**Point defects in crystals that contain titanium: distance to the site's neighbours and change in volume per atom**

Listed in this table are 10 point defects in crystals that contain titanium, together with their distance to the site's neighbours and change in volume per atom. All values were calculated with SevenNet-l3i5 using SevenNet.

```json
[
  {"crystal": "KLaTi2O6", "crystal structure": "P4/mmm", "defect": "4.17% N", "mean distance to neighbours (Å)": 1.88, "change in volume (%)": 0.76},
  {"crystal": "TiZnO3", "crystal structure": "R3c", "defect": "25% Al", "mean distance to neighbours (Å)": 1.95, "change in volume (%)": -2.08},
  {"crystal": "ZrTiO4", "crystal structure": "I-4m2", "defect": "In-doped, cell of 30 atoms", "mean distance to neighbours (Å)": 2.17, "change in volume (%)": 2.88},
  {"crystal": "Ti8N5", "crystal structure": "P-4m2", "defect": "F-doped, cell of 26 atoms", "mean distance to neighbours (Å)": 2.21, "change in volume (%)": 0.36},
  {"crystal": "TiSiC2", "crystal structure": "P3m1", "defect": "11.1% In", "mean distance to neighbours (Å)": 2.22, "change in volume (%)": 2.44},
  {"crystal": "TiGeO4", "crystal structure": "Pnc2", "defect": "Bi-doped, cell of 24 atoms", "mean distance to neighbours (Å)": 2.25, "change in volume (%)": 7.11},
  {"crystal": "TiN", "crystal structure": "rock salt", "defect": "Se-doped, cell of 32 atoms", "mean distance to neighbours (Å)": 2.37, "change in volume (%)": 4.64},
  {"crystal": "TiTa3W2N6", "crystal structure": "P3m1", "defect": "16.7% P", "mean distance to neighbours (Å)": 2.50, "change in volume (%)": 4.40},
  {"crystal": "Ti3IrSi4", "crystal structure": "Pm", "defect": "12.5% Ga", "mean distance to neighbours (Å)": 2.66, "change in volume (%)": 1.16},
  {"crystal": "TiAu4", "crystal structure": "I4/m", "defect": "25% V", "mean distance to neighbours (Å)": 2.90, "change in volume (%)": -0.18}
]
```

The change in volume per atom and the distance to the site's neighbours do not appear to be related in any systematic way here. At the upper end of the range in change in volume per atom stands Bi-doped TiGeO4, with 7.11 %. At the lower end stands TiZnO3 with 25% Al, with -2.08 %.